Results on maximum zone-centre phonon frequency without LO shift and refractive index at 589 nm for crystals that contain titanium

For 6 crystals that contain titanium, the maximum zone-centre phonon frequency without LO shift and refractive index at 589 nm have been calculated with PBEsol, using GPAW 26.7.0. The results are collected in the table below.

| crystal | structure | max. phonon at Γ, no LO shift (cm⁻¹) | refractive index at 589 nm |
|---|---|---|---|
| CaTiO3 | cubic perovskite | 590 | 2.69 |
| SrTiO3 | cubic perovskite | 536 | 2.75 |
| BaTiO3 | P4mm | 518 | 2.75 |
| TiO2 | I4_1/amd | 627 | 2.78 |
| PbTiO3 | cubic perovskite | 490 | 3.29 |
| TiGeO3 | cubic perovskite | 584 | 3.61 |

Of the crystals in the table, TiGeO3 has the highest refractive index at 589 nm, at 3.61, and CaTiO3 the lowest, at 2.69. No clear relation between maximum zone-centre phonon frequency without LO shift and refractive index at 589 nm is apparent in this table.